# Overview of the Poisson's ratio and band gap of crystals of three elements

The table below lists the Poisson's ratio and band gap of 9 crystals of three elements, which I calculated with PBE in VASP 6.6.1.

| crystal | Poisson's ratio | band gap (eV) |
|---|---|---|
| WMoSi4 (C2/m) | 0.16 | 0.000 |
| Ge4Te3S (Pm-3m) | 0.18 | 0.000 |
| WMo2O9 (Cmmm) | 0.24 | 0.000 |
| Pb3SeS2 (I4/mmm) | 0.26 | 0.438 |
| RbVF3 (cubic perovskite) | 0.28 | 1.682 |
| Al4RhRu3 (Im-3m) | 0.28 | 0.000 |
| Cs2ReCl6 (Fm-3m) | 0.28 | 1.212 |
| LiMgPd2 (Heusler) | 0.32 | 0.000 |
| ZrCu2Hg (Heusler) | 0.33 | 0.000 |

I could not identify a clear trend linking the Poisson's ratios to the band gaps in this set. Of the crystals in the table, ZrCu2Hg has the highest Poisson's ratio (0.33) and WMoSi4 the lowest (0.16).